**Maximum shift of a host atom, outward shift of the neighbours and defect formation energy of point defects in crystals that contain silicon: calculated values**

In the table that follows, 8 point defects in crystals that contain silicon are listed together with their maximum shift of a host atom, outward shift of the neighbours and defect formation energy. These values were not measured but calculated, with SevenNet-l3i5 in SevenNet 0.13.0.

```
crystal    crystal structure                                                       defect  max. shift of a host atom (Å)  mean outward shift of neighbours (Å)  defect formation energy (eV)
MgZnSiO4          I2_12_12_1                                 Si vacancy, cell of 27 atoms                            0.6                                 0.221                        14.220
Hf2SiGeO8                I-4            Si-on-Hf antisite (site 2 of 2), cell of 24 atoms                            0.4                                -0.033                         6.636
Si4SnC5                  R3m             C-on-Si antisite (site 4 of 4), cell of 30 atoms                            0.2                                -0.234                         4.690
HfTiSi4                 P2/c                                 Ti vacancy, cell of 23 atoms                            0.2                                -0.064                         3.600
Si7Ge2Sn                 R3m                   Si vacancy (site 7 of 7), cell of 29 atoms                            0.6                                -0.316                         1.909
LaIrSi3                 I4mm                   Si vacancy (4-fold site), cell of 24 atoms                            0.1                                 0.102                         1.372
Si9Ge                    R3m            Ge-on-Si antisite (site 3 of 9), cell of 30 atoms                            0.0                                 0.041                         0.016
SiGe                  Pmc2_1  Ge-on-Si antisite (next to 3 Ge and 1 Si), cell of 24 atoms                            0.0                                 0.044                        -0.010
```

As a tendency, the defect formation energy increased along with the maximum shift of a host atom across the table. This did not hold for the Si vacancy in Si7Ge2Sn and the C-on-Si antisite in Si4SnC5. The maximum shift of a host atom of the Si vacancy in Si7Ge2Sn was larger (0.6 Å against 0.2 Å), while its defect formation energy was lower (1.909 eV against 4.690 eV). The highest defect formation energy in the table was that of the Si vacancy in MgZnSiO4, 14.220 eV, and the lowest was that of the Ge-on-Si antisite in SiGe, -0.010 eV.